**Band gaps for a set of crystals of two elements**

Table 1 lists the band gaps of 9 crystals of two elements, calculated at the G0W0@PBE level with VASP 6.6.1. For the geometries, we relied on an earlier relaxation with rev-vdW-DF2. The mean atomic mass is not a calculated quantity but follows directly from the chemical formula.

| crystal | structure | mean atomic mass (u) | band gap (eV) |
|---|---|---|---|
| AsF5 | I4/m | 28.3 | 7.7 |
| GaN | zinc blende | 41.9 | 2.8 |
| SiC | zinc blende | 20.0 | 2.2 |
| ZnO | rock salt | 40.7 | 2.1 |
| CoCl3 | P6_3/mcm | 41.3 | 1.8 |
| ZnO | zinc blende | 40.7 | 1.7 |
| CoBr3 | P6_3/mcm | 74.7 | 1.3 |
| WTe2 | P6_3/mmc | 146.3 | 1.1 |
| PbTe | Cmcm | 167.4 | 0.8 |

At 7.7 eV, the band gap of AsF5 is the largest in the table. That of PbTe, 0.8 eV, is the smallest. There is a clear tendency for the mean atomic mass to be lower in crystals whose band gap is larger. For GaN and ZnO (zinc blende), the trend does not hold: the band gap is 2.8 eV for GaN and 1.7 eV for ZnO (zinc blende), whereas the mean atomic mass is 41.9 u and 40.7 u, respectively, so the mean atomic mass of GaN is higher.